**Crystals that contain oxygen: net spin moment per atom and band gap on the k-point mesh**

We calculated the net spin moment per atom and band gap on the k-point mesh for 10 crystals that contain oxygen using r2SCAN in VASP, and the results are gathered in the table. Be aware that the structures were not relaxed with the same method. The relaxation was done earlier with PBE+U. A gap below 0.1 eV counts as zero. Unlike the other columns, the mean atomic mass comes from the formula alone and needs no calculation.

```
crystal	net moment per atom (μB)	gap on the k-point mesh (eV)	mean atomic mass (u)
K4Fe2O5 (P2_1/c)	0.00	2.5	31.64
Mn2GaBiO5 (P6_3/mmc)	0.00	0.6	52.06
Rb2K4Mn2O5 (P4_2/mnm)	0.00	0.5	39.78
Ba2CoB2O6 (C2/m)	0.00	1.7	41.02
LiCo2C2O7 (Cc)	0.08	0.7	21.74
Ba5Nb4MnO15 (R-3m)	0.22	0.0	54.13
La2VFeO6 (P2_1/c)	0.30	0.1	48.06
Li3MnNi2O6 (C2/m)	0.50	0.0	24.09
La2FeNiO6 (P2_1/c)	0.60	0.0	48.84
Mn4Tl2O9 (C2/m)	0.80	0.0	51.50
```

Looking down the table, you will see that a smaller net spin moment per atom mostly comes with a larger band gap on the k-point mesh, although not in every case. Compare LiCo2C2O7 with Rb2K4Mn2O5. The band gap on the k-point mesh is 0.7 eV for LiCo2C2O7 and 0.5 eV for Rb2K4Mn2O5, so LiCo2C2O7 has the larger band gap on the k-point mesh. Even so, its net spin moment per atom is larger: 0.08 μB against 0.00 μB.